Here are 18 crystals that contain sulfur, with their band gaps as calculated with revPBE using GPAW. The structures themselves come from an earlier relaxation with r2SCAN. Unlike the other columns, the mean atomic mass needs no calculation, since the formula alone fixes it.

| crystal | structure | mean atomic mass (u) | band gap (eV) |
|---|---|---|---|
| K5PS4Cl2 | Amm2 | 35.5 | 2.853 |
| MgZn2CdS4 | Amm2 | 49.5 | 2.013 |
| MgCdSeS | Pmm2 | 61.9 | 1.733 |
| Ag5PS4Cl2 | Amm2 | 64.1 | 1.480 |
| NbCu3Te2S2 | Cmm2 | 75.4 | 1.064 |
| NaS | P-62m | 27.5 | 0.926 |
| MgPbSeS | Pmm2 | 85.6 | 0.903 |
| Pb4TeSeS2 | Fmm2 | 137.4 | 0.541 |
| Sc2BeP2S | P-6m2 | 32.2 | 0.458 |
| Pb2SeS | Pmm2 | 131.4 | 0.444 |
| Pb4Se3S | Pmmm | 137.2 | 0.424 |
| Mg3WS6 | Fm-3m | 44.9 | 0.000 |
| MgSnSeS | Pmm2 | 63.5 | 0.000 |
| Y2SbTe2S | P-3m1 | 97.8 | 0.000 |
| ZrWSn2Se4S4 | P2 | 79.7 | 0.000 |
| TaVS5 | I4mm | 56.0 | 0.000 |
| TaNbS5 | I4mm | 62.0 | 0.000 |
| NaS | CsCl type | 27.5 | 0.000 |

Knowing the mean atomic mass of a crystal here says little about its band gap. Split the table in two. The 3 crystals that contain phosphorus average 1.597 eV in band gap, the remainder 0.537 eV. Take Ag5PS4Cl2 and MgSnSeS. Their mean atomic masses almost coincide at 64.1 u and 63.5 u, but their band gaps, 1.480 eV and 0.000 eV, are clearly apart.

A word of caution: calculations like these do not show that each crystal can be made, and some have never existed outside of paper.